This table covers 11 sulfur-doped crystals. For each crystal it gives the change in volume per atom and density of states near the Fermi level. The values come from calculations with PBEsol in VASP.

```
crystal,crystal structure,defect,change in volume (%),DOS within 0.4 eV of the Fermi level (states/eV per atom)
Ga3AsPN,P3m1,"S-doped, cell of 24 atoms",-0.170,0.089
Ga4Sb3As,P-43m,"S-doped, cell of 32 atoms",0.316,0.110
TaNb4N5,P-6m2,"S-doped, cell of 40 atoms",2.119,0.112
Ca2SnPCl3,P4/mmm,"S-doped, cell of 28 atoms",0.695,0.165
Hf4CN3,Pm-3m,"S-doped, cell of 32 atoms",2.529,0.296
LaC2,I4/mmm,"S-doped, cell of 24 atoms",1.568,0.314
Ta4W2CN5,Pm,"S-doped, cell of 24 atoms",3.773,0.318
PdPtTe4,P-3m1,"S-doped, cell of 24 atoms",-1.491,0.435
Rh3Pb2Se2,R-3m,"S-doped, cell of 28 atoms",-0.610,0.483
Zr2N,P4_2/mnm,"S-doped, cell of 24 atoms",3.557,0.495
In2Fe2SeC,P4mm,"S-doped, cell of 24 atoms",-0.995,0.571
```

S-doped In2Fe2SeC has the highest density of states near the Fermi level, with 0.571 states/eV per atom. S-doped Ga3AsPN has the lowest, with 0.089 states/eV per atom. For these crystals, knowing the density of states near the Fermi level does not help to guess the change in volume per atom. A similar density of states near the Fermi level does not mean a similar change in volume per atom. S-doped LaC2 and S-doped Ta4W2CN5 show this. Their densities of states near the Fermi level are 0.314 states/eV per atom and 0.318 states/eV per atom, their changes in volume per atom 1.568 % and 3.773 %.